### Calculated band gaps of crystals of space group P-4m2

The table lists the band gaps of 9 crystals of space group P-4m2, calculated with PBE in Elk 10.4.9. These calculations were performed on structures that had already been relaxed at the r2SCAN level. The mean atomic mass is not a calculated result but follows directly from the chemical formula.

| crystal | mean atomic mass (u) | band gap (eV) |
|---|---|---|
| Ga2SbAs | 84.0 | 0.000 |
| In2SbAs | 106.6 | 0.000 |
| Hf2NiPtGe2 | 126.0 | 0.276 |
| Ti2NiPtGe2 | 82.5 | 0.362 |
| Si3Ge | 39.2 | 0.368 |
| AlBP2 | 24.9 | 0.720 |
| LuNbO4 | 55.3 | 1.448 |
| YNbO4 | 41.0 | 1.700 |
| ScTaO4 | 48.3 | 2.674 |

Ti2NiPtGe2 and Si3Ge have nearly the same band gap (0.362 eV and 0.368 eV), but clearly different values of the mean atomic mass (82.5 u and 39.2 u). A tendency is seen for the mean atomic mass to be lower where the band gap is larger.

An exception to this tendency is ScTaO4: its band gap is larger than that of AlBP2 (2.674 eV against 0.720 eV), yet its mean atomic mass is higher (48.3 u against 24.9 u). Likewise, a larger band gap is obtained for LuNbO4 than for Si3Ge (1.448 eV against 0.368 eV), while the mean atomic mass of LuNbO4, at 55.3 u, is higher than the 39.2 u computed for Si3Ge. A mean band gap of 1.941 eV is obtained for the 3 crystals that contain oxygen, compared with 0.288 eV for the others. Measured band gaps are usually larger than those calculated with PBE.